Values of effective hole mass, minimum direct gap and effective electron mass across crystals that contain selenium

For 8 crystals that contain selenium, the effective hole mass, minimum direct gap and effective electron mass were calculated with LAK using VASP and are given below. The crystal structures were relaxed beforehand with rev-vdW-DF2. The column of mean atomic mass is derived from the formula alone.

| crystal | structure | mean atomic mass (u) | hole mass (mₑ) | minimum direct gap (eV) | electron mass (mₑ) |
|---|---|---|---|---|---|
| B2SeC | R3m | 28.2 | 0.3 | 3.619 | 0.520 |
| CdPSe3 | R-3 | 76.1 | 1.0 | 2.188 | 0.230 |
| Ge2SeS | Pmn2_1 | 64.1 | 0.3 | 1.435 | 0.290 |
| Ge8Se7S | Pm | 72.9 | 0.4 | 1.088 | 0.250 |
| GeBi2Te2Se2 | R3m | 129.1 | 0.7 | 0.924 | 0.173 |
| ZrSn2Se6 | C2/m | 89.2 | 0.4 | 0.913 | 1.265 |
| SnSe | Cmcm | 98.8 | 0.1 | 0.812 | 0.212 |
| GePbSeS | Pm | 97.7 | 0.2 | 0.718 | 0.450 |

In most cases, the mean atomic mass is lower where the minimum direct gap is larger. GeBi2Te2Se2 departs from this trend: its minimum direct gap of 0.924 eV exceeds the 0.718 eV of GePbSeS, yet its mean atomic mass of 129.1 u is higher than the 97.7 u of GePbSeS. The 4 crystals that contain germanium have a mean minimum direct gap of 1.041 eV, the others one of 1.883 eV.